### The density of states near the Fermi level and maximum atomic spin moment of point defects in crystals that contain oxygen

For this part of the work we calculated the density of states near the Fermi level and maximum atomic spin moment of 12 point defects in crystals that contain oxygen, using LDA as implemented in SIESTA, and the results are collected in the table below. We took the crystal structures as relaxed earlier with PBEsol.

```
crystal	crystal structure	defect	DOS within 0.4 eV of the Fermi level (states/eV per atom)	max. spin moment of an atom (μB)
ScMnO3	P6_3cm	Y-doped, cell of 30 atoms	0.155	3.428
InCuSnO4	Imma	In-on-Cu antisite, cell of 28 atoms	0.199	0.000
Sr2CoCu2S2O2	I4/mmm	Zn-doped, cell of 36 atoms	0.329	1.547
NbVO4	Imm2	O interstitial, cell of 25 atoms	0.381	1.276
CoPtO2	R-3m	14.3% Cu	0.465	0.557
VMnO4	Cmmm	Mn-on-V antisite, cell of 24 atoms	0.481	2.466
Cr2NiO4	spinel	Cu-doped, cell of 28 atoms	0.538	2.564
FeAgO2	R-3m	25% Mn	0.568	2.279
CoNiO3	R-3	Li interstitial, cell of 41 atoms	0.596	0.760
SrRuO3	Imma	Ca-doped, cell of 30 atoms	0.701	0.810
VClO	–	O vacancy, sheet, cell of 23 atoms	0.847	1.896
CoO	R-3m	Co vacancy, cell of 27 atoms	0.949	2.246
```

As far as this table shows, the maximum atomic spin moment and the density of states near the Fermi level vary independently of each other. The maximum atomic spin moment ranges from 0.000 μB for the In-on-Cu antisite in InCuSnO4 up to 3.428 μB for Y-doped ScMnO3. The density of states near the Fermi level of FeAgO2 with 25% Mn and of the Co vacancy in CoO differs clearly (0.568 states/eV per atom and 0.949 states/eV per atom) even though their maximum atomic spin moment is nearly identical (2.279 μB and 2.246 μB).